Results for crystals that contain lutetium: minimum direct gap and Young's modulus

For 7 crystals that contain lutetium, the minimum direct gap and Young's modulus were computed at the PBE level in CP2K 2026.2 and are listed here.

| crystal | structure | minimum direct gap (eV) | Young's modulus (GPa) |
|---|---|---|---|
| KLuF4 | R-3m | 6.551 | 69.76 |
| Lu2O3 | P-3m1 | 3.743 | 109.69 |
| Lu2Zr2O7 | Fd-3m | 2.462 | 225.87 |
| KLuS2 | R-3m | 3.175 | 74.49 |
| LuYF6 | P2/m | 7.199 | 101.59 |
| LuTaO4 | Cmmm | 2.749 | 227.50 |
| LuGa2InO6 | P-3m1 | 1.687 | 193.08 |

Of the crystals in the table, LuYF6 had the largest minimum direct gap (7.199 eV) and LuGa2InO6 the smallest minimum direct gap (1.687 eV). On the whole, the minimum direct gap tended to be smaller where the Young's modulus was higher. An exception to this was found in LuTaO4 compared with LuGa2InO6: 227.50 GPa against 193.08 GPa for the Young's modulus, which is higher for LuTaO4, but 2.749 eV against 1.687 eV for the minimum direct gap, which is larger for LuTaO4.